# Crystals that contain lanthanum: formation energy, minimum optical phonon frequency, volume per atom and maximum zone-centre phonon frequency without LO shift

Here are 20 crystals that contain lanthanum with their formation energy, minimum optical phonon frequency, volume per atom and maximum zone-centre phonon frequency without LO shift. The values come from MACE-MPA-0 calculations run in MACE.

```
crystal             formation energy (eV/atom)  min. optical phonon at Γ (cm⁻¹)  volume per atom (Å³)  max. phonon at Γ, no LO shift (cm⁻¹)
La2LuYO6 (Cm)                          -3.6134                               65                 14.88                                 526.6
LaLuAl2O6 (I-42m)                      -3.4322                             -155                 10.59                                 748.1
SrLaZr2O6 (I-42m)                      -3.3660                             -102                 14.32                                 600.5
La2MgSiO6 (R-3)                        -3.3001                               46                 11.31                                 705.0
La2YTi3O9 (P4/mmm)                     -3.2740                             -125                 12.21                                 635.0
CaLa2NbO6 (P2_1/c)                     -3.2365                               61                 14.44                                 562.0
Ca2LaNbO6 (Pmm2)                       -3.0160                             -137                 17.60                                 763.6
LaTi2AuO6 (P4/mmm)                     -2.7299                               29                 12.04                                 685.4
LaLuGa2O6 (P4/mmm)                     -2.6283                             -261                 11.48                                 762.8
KLaHfBiO6 (F-43m)                      -2.4867                             -252                 15.20                                 755.9
La3TiBi2O9 (Cmmm)                      -2.3382                             -232                 15.58                                 630.4
LaScRu2O6 (R3)                         -2.1964                              100                 12.37                                 501.2
NaLaS2 (R-3m)                          -1.8685                              108                 26.11                                 232.9
La2TiAlS6 (P4/mmm)                     -1.5053                              -72                 20.79                                 398.1
La2TiNiS6 (Fm-3m)                      -1.3027                             -151                 20.28                                 391.3
LaIrSi3 (I4mm)                         -0.8658                              104                 18.32                                 367.0
LaPdBiSb (P4/nmm)                      -0.8653                               15                 27.03                                 133.3
LaH2 (fluorite)                        -0.7147                              836                 14.78                                 990.5
La7Co3 (P6_3mc)                        -0.1267                               12                 27.83                                 125.0
LaSi6 (P4/nbm)                         -0.0314                               29                 18.21                                 291.1
```

- Crystals with a higher maximum zone-centre phonon frequency without LO shift mostly have a smaller volume per atom, though not in every case.
- Ca2LaNbO6 and LaScRu2O6 go against this. Ca2LaNbO6 has the higher maximum zone-centre phonon frequency without LO shift of the two (763.6 cm⁻¹ against 501.2 cm⁻¹), yet its volume per atom is larger: 17.60 Å³ against 12.37 Å³.
- Mean volume per atom: 13.50 Å³ for the 12 crystals that contain oxygen, 21.67 Å³ for all others.
- La7Co3 has the largest volume per atom in the table at 27.83 Å³, and LaLuAl2O6 the smallest at 10.59 Å³.

A negative number in the phonon table marks an imaginary frequency. That means the structure is not stable in this form. Calculations like these don't tell us whether all of these crystals can actually be made. Some of them exist only on paper.